Below, the minimum direct gaps of 10 crystals that contain aluminium are shown. These values were obtained from PBEsol+D3 calculations in GPAW 26.7.0. Before these calculations, the structures had been relaxed with HSE06. The mean atomic mass was not calculated here. It is given by the chemical formula alone.

```json
[
  {"crystal": "Al3GaP4", "structure": "Amm2", "mean atomic mass (u)": 34, "minimum direct gap (eV)": 1.5},
  {"crystal": "Al4GaAsP4", "structure": "Cm", "mean atomic mass (u)": 38, "minimum direct gap (eV)": 1.7},
  {"crystal": "Ba2Al3GaO8", "structure": "P3", "mean atomic mass (u)": 40, "minimum direct gap (eV)": 3.9},
  {"crystal": "Al3InP4", "structure": "Amm2", "mean atomic mass (u)": 40, "minimum direct gap (eV)": 1.4},
  {"crystal": "AlGa3Ag4S8", "structure": "C2", "mean atomic mass (u)": 58, "minimum direct gap (eV)": 1.2},
  {"crystal": "Al3Ga3Sb2As3P", "structure": "Cm", "mean atomic mass (u)": 66, "minimum direct gap (eV)": 1.0},
  {"crystal": "Al4InSb4P", "structure": "I-4", "mean atomic mass (u)": 74, "minimum direct gap (eV)": 1.3},
  {"crystal": "Al5Sb3Te3", "structure": "Pmm2", "mean atomic mass (u)": 80, "minimum direct gap (eV)": 0.9},
  {"crystal": "AlCuTe2", "structure": "I-42d", "mean atomic mass (u)": 86, "minimum direct gap (eV)": 1.0},
  {"crystal": "AlGa3Ag4Te8", "structure": "C2", "mean atomic mass (u)": 106, "minimum direct gap (eV)": 0.4}
]
```

The minimum direct gap ranges from 0.4 eV for AlGa3Ag4Te8 to 3.9 eV for Ba2Al3GaO8. In most cases, a higher mean atomic mass goes with a smaller minimum direct gap. Exceptions may occur. Against this tendency, the minimum direct gap of Ba2Al3GaO8 (3.9 eV) is larger than that of Al3GaP4 (1.5 eV), although Ba2Al3GaO8 has a higher mean atomic mass (40 u against 34 u). Averaged over the 3 crystals that contain tellurium, the minimum direct gap is 0.8 eV. Averaged over the others, it is 1.7 eV.